Listed below are 15 films that contain zinc together with their ionisation energy and band gap. Each value is the result of a PW91 calculation performed in GPAW. The geometries were taken from an earlier relaxation carried out with PBEsol.

```
crystal	crystal structure	film	ionisation energy (eV)	band gap (eV)
Zn2Si2Sb2AsP(11-20)	–	8 Å, P at the surface	4.99	0.393
Zn6Te5Se(100)	C2	6.4 Å	5.32	1.707
ZnP2(001)	P4_12_12	13.8 Å	5.04	1.475
MgZnNF(11-20)	P-6m2	5.3 Å	4.60	1.340
Zn2SeS(11-20)	R3m	7.8 Å	5.91	2.212
MgZn2SnO4(010)	–	11 Å, Sn at the surface	5.39	2.116
MgZnO2(010)	–	11 Å, Mg at the surface	5.26	1.744
ZnCd2Te3(11-20)	P3m1	6.7 Å	5.24	1.700
ZnHgSeS(11-20)	P3m1	4.0 Å	5.90	2.294
ZnO(001)	rock salt	6.4 Å	5.12	0.804
MgZn2CdO4(010)	–	11 Å, Cd at the surface	5.14	0.681
ZnCdSe2(11-20)	P3m1	8.3 Å	5.86	1.790
ZnCdHgSe3(11-20)	P3m1	6.3 Å	5.56	1.299
Zn2TeSe(11-20)	P3m1	8.3 Å	5.53	2.030
ZnHgSe2(11-20)	P3m1	8.3 Å	5.67	1.290
```

Crystals with a higher ionisation energy tend to have a larger band gap as well, although the relation is not strict. Not every pair follows the trend, however. ZnHgSe2(11-20) has a higher ionisation energy than MgZnO2(010), with 5.67 eV compared with 5.26 eV, but its band gap of 1.290 eV is smaller than the 1.744 eV of MgZnO2(010). Zn2Si2Sb2AsP(11-20) and ZnP2(001) differ little in ionisation energy, with 4.99 eV and 5.04 eV respectively, but considerably in band gap, with 0.393 eV and 1.475 eV.